For 18 crystals of four elements, densities of states near the Fermi level were computed with WC, using SIESTA, and are collected below. Before these calculations, all crystal structures had been relaxed with PBE. Unlike the other columns, the mean atomic mass was not obtained from the calculations. It follows from the formula.

```
crystal     structure  mean atomic mass (u)  DOS within 0.2 eV of the Fermi level (states/eV per atom)
ZrHfCo6B         P4mm                  70.5                                                      0.768
Ti2NbRu4Mo       Pmmm                  86.1                                                      0.883
LaPt2B2C       I4/mmm                  93.8                                                      0.377
Hf2Ti2CN3        Pmm2                  63.3                                                      0.363
HfTa2Mo2C5       C2/m                  79.2                                                      0.294
Ba2VInO6       P4/mmm                  53.6                                                      0.112
TiNb3C2N2       P-6m2                  47.3                                                      0.431
ZrSi3Ge2C2       P3m1                  43.1                                                      0.311
ZrNbSnO6         P3m1                  44.3                                                      0.305
CoNiSiGe           Pm                  54.6                                                      0.370
MgNiPCl         I-4m2                  37.4                                                      0.737
NbMoCN           P3m1                  53.7                                                      0.310
Si4Ge3SnC2         Cm                  47.3                                                      0.117
AlInBAs3         P3m1                  62.9                                                      0.048
SrLuAl4Ge4       P2/m                  66.1                                                      0.207
LiLaPbP2         Pmmm                  83.0                                                      0.298
NaRu2BiO6        Cmm2                  53.0                                                      0.531
NiPtSiGe       Pmn2_1                  88.6                                                      0.311
```

Knowing the density of states near the Fermi level of a crystal here says little about its mean atomic mass. Those that contain titanium, 3 in number, average a density of states near the Fermi level of 0.559 states/eV per atom. For the other crystals the mean is 0.340 states/eV per atom. ZrNbSnO6 and NiPtSiGe have nearly the same density of states near the Fermi level (0.305 states/eV per atom and 0.311 states/eV per atom), but their mean atomic mass differs clearly: 44.3 u against 88.6 u. The highest density of states near the Fermi level in the table belongs to Ti2NbRu4Mo (0.883 states/eV per atom), the lowest density of states near the Fermi level to AlInBAs3 (0.048 states/eV per atom).